# Calculated effective electron mass, mean nearest-neighbour distance and band gap for crystals that contain aluminium

Calculated effective electron mass, mean nearest-neighbour distance and band gap for 6 crystals that contain aluminium are tabulated here. Method: PBE+D3(BJ), program: VASP.

| crystal | electron mass (mₑ) | mean nearest-neighbour distance (Å) | band gap (eV) |
|---|---|---|---|
| AlGa4In3Se8 (P3m1) | 0.102 | 2.538 | 0.621 |
| Al8Se7S (P3m1) | 0.669 | 2.435 | 1.188 |
| AlGa2B3P6 (Amm2) | 0.224 | 2.086 | 0.699 |
| ZnAl2SiO6 (P-3m1) | 0.432 | 1.812 | 0.562 |
| AlB5P3N3 (Cm) | 0.516 | 1.610 | 0.425 |
| AlB5PN5 (Amm2) | 0.473 | 1.501 | 0.552 |

Where the band gap is larger, the mean nearest-neighbour distance is larger in most cases. Al8Se7S and AlGa4In3Se8 run against this: Al8Se7S has the larger band gap (1.188 eV against 0.621 eV), yet its mean nearest-neighbour distance is smaller, 2.435 Å against 2.538 Å. The mean band gap is 0.559 eV among the 3 crystals that contain boron and 0.790 eV among the rest.

PBE+D3(BJ) usually gives band gaps below the measured values.